## Calculated transverse speed of sound and formation energy of crystals of two elements

Calculated values of transverse speed of sound and formation energy are reported here for 10 crystals of two elements. They were obtained with the unnamed plane-wave code at the r2SCAN+D3(BJ) level. We note that the mean atomic mass follows from the composition and was not computed.

| crystal | structure | transverse speed of sound (km/s) | mean atomic mass (u) | formation energy (eV/atom) |
|---|---|---|---|---|
| Y2O3 | Ia-3 | 3.62 | 45.2 | −3.929 |
| Y2O3 | P-3m1 | 3.13 | 45.2 | −3.885 |
| TiO2 | I4_1/amd | 3.99 | 26.6 | −3.342 |
| ZrSe2 | P2_1/c | 2.43 | 83.1 | −1.491 |
| ZrSe2 | Pca2_1 | 2.49 | 83.1 | −1.453 |
| ZrSe2 | I4_1/amd | 2.53 | 83.1 | −1.429 |
| PtS2 | Pa-3 | 2.51 | 86.4 | −0.255 |
| TeSe | C2 | 1.51 | 103.3 | −0.022 |
| Te5Se | C2 | 1.54 | 119.5 | −0.002 |
| TeSe5 | C2 | 1.44 | 87.1 | −0.002 |

On the whole, the transverse speed of sound tends to be lower where the mean atomic mass is higher. A comparison of PtS2 and ZrSe2 (P2_1/c) runs against this tendency. PtS2 has the higher mean atomic mass of the two (86.4 u against 83.1 u), while its transverse speed of sound (2.51 km/s) is higher than that of ZrSe2 (P2_1/c) (2.43 km/s). A mean transverse speed of sound of 3.58 km/s is found for the 3 crystals that contain oxygen, and a mean of 2.06 km/s for all others.